Computed elastic constant C33 and minimum optical phonon frequency across crystals of space group P3m1 that contain iridium

The table below lists the elastic constant C33 and minimum optical phonon frequency of 12 crystals of space group P3m1 that contain iridium. All values were calculated with PET-OMat-S in UPET.

```json
[
  {"crystal": "Al3CoNiIr", "C33 (GPa)": 345, "min. optical phonon at Γ (cm⁻¹)": 146.6},
  {"crystal": "Ni2PtIrSi2", "C33 (GPa)": 162, "min. optical phonon at Γ (cm⁻¹)": 97.7},
  {"crystal": "CoIrRuSi6", "C33 (GPa)": 213, "min. optical phonon at Γ (cm⁻¹)": 74.6},
  {"crystal": "FeNi2Ir3", "C33 (GPa)": 437, "min. optical phonon at Γ (cm⁻¹)": 59.6},
  {"crystal": "NiPtIr2", "C33 (GPa)": 401, "min. optical phonon at Γ (cm⁻¹)": 55.2},
  {"crystal": "Al3CoIr4", "C33 (GPa)": 417, "min. optical phonon at Γ (cm⁻¹)": 42.2},
  {"crystal": "Co10NiIr", "C33 (GPa)": 338, "min. optical phonon at Γ (cm⁻¹)": 36.0},
  {"crystal": "Pt2IrMo3Si3", "C33 (GPa)": 285, "min. optical phonon at Γ (cm⁻¹)": 33.3},
  {"crystal": "Co5Ir5Ru2", "C33 (GPa)": 428, "min. optical phonon at Γ (cm⁻¹)": 32.4},
  {"crystal": "Co3IrRu3", "C33 (GPa)": 438, "min. optical phonon at Γ (cm⁻¹)": 29.8},
  {"crystal": "NiAgIr2", "C33 (GPa)": 306, "min. optical phonon at Γ (cm⁻¹)": 26.7},
  {"crystal": "CuAg2Ir3", "C33 (GPa)": 276, "min. optical phonon at Γ (cm⁻¹)": 18.5}
]
```

The minimum optical phonon frequency spans a range from 18.5 cm⁻¹ for CuAg2Ir3 up to 146.6 cm⁻¹ for Al3CoNiIr, which mark the lowest and highest values in the set. The minimum optical phonon frequency does not appear to depend in any clear way on the elastic constant C33 for these crystals.